Gap between filled and empty levels, distance to the site's neighbours, maximum atomic spin moment and change in volume per atom of point defects in crystals that contain germanium

Below are the gap between filled and empty levels, distance to the site's neighbours, maximum atomic spin moment and change in volume per atom of 7 point defects in crystals that contain germanium. All values come from r2SCAN calculations run in VASP 6.6.1.

| crystal | crystal structure | defect | gap between filled and empty levels (eV) | mean distance to neighbours (Å) | max. spin moment of an atom (μB) | change in volume (%) |
|---|---|---|---|---|---|---|
| GeSnTeS | R3m | Al-doped, cell of 28 atoms | 0.191 | 2.3451 | 0.14 | −1.326 |
| MgGeN2 | Pna2_1 | In-doped, cell of 32 atoms | 0.000 | 2.1094 | 0.18 | 2.778 |
| Si2Ge3SnN8 | Pm | 6.25% C | 1.226 | 1.9386 | 0.40 | 1.095 |
| Mg4Si2GeSnN8 | P1 | Ga-doped, cell of 32 atoms | 0.064 | 1.9322 | 0.24 | 1.850 |
| Si2GeN4 | Pm | 6.25% C | 1.298 | 1.8386 | 0.40 | 1.378 |
| MgZnGeO4 | C2/m | 12.5% N | 0.237 | 1.7700 | 0.47 | 0.986 |
| Sr3GeO5 | P-43m | Al-doped, cell of 36 atoms | 0.000 | 1.7695 | 0.19 | −0.775 |

Across the table, the maximum atomic spin moment tends to be larger in crystals whose gap between filled and empty levels is larger. Al-doped GeSnTeS and Al-doped Sr3GeO5 go against this tendency. The gap between filled and empty levels of Al-doped GeSnTeS is larger (0.191 eV against 0.000 eV), yet its maximum atomic spin moment is smaller: 0.14 μB against 0.19 μB. Of the crystals, 3 contain silicon. Their mean gap between filled and empty levels is 0.863 eV, compared with 0.107 eV for the remainder.